Computed volume per atom and density of selected crystals that contain tellurium

For 13 crystals that contain tellurium, the table reports the volume per atom and density, computed at the PBE+D3(BJ) level in VASP 6.6.1. Mean atomic masses are included for reference. They follow from the formula of each crystal.

```
crystal	structure	volume per atom (Å³)	density (g/cm³)	mean atomic mass (u)
NbPtTe2Se2	Pm	22.7	8.537	117
Sb2Te2Se	C2/m	29.0	6.616	116
ZrSnTe	P4/nmm	23.7	7.871	113
Sb2Te2ICl	P3m1	32.8	5.574	110
ZrHf3Te4SeS3	Cm	25.8	7.041	109
W3MoTe4S4	P3m1	20.4	8.737	107
ScTaTe2Se2	P-6m2	24.8	7.132	107
VRhGe2Te6	R3	25.8	6.840	106
Sb2TeSe2	R-3m	27.9	6.307	106
YAgTeSe	R3m	25.5	6.563	101
W2TeS3	Imm2	19.3	8.462	99
GaSbTeSe2	Cm	25.4	6.233	95
Mo4Te2Se5S	P3m1	20.4	7.224	89
```

Crystals with a larger volume per atom tend to have a lower density, although the relation is not strict. The tendency does not hold for Sb2Te2Se and GaSbTeSe2. Although the volume per atom of Sb2Te2Se is larger (29.0 Å³ compared with 25.4 Å³), its density, 6.616 g/cm³, is higher than that of GaSbTeSe2, 6.233 g/cm³. Density is the mean atomic mass divided by the volume per atom. For Sb2Te2Se the first is 116 u and for GaSbTeSe2 it is 95 u, and this heavier average mass makes Sb2Te2Se denser than GaSbTeSe2 despite its larger volume per atom.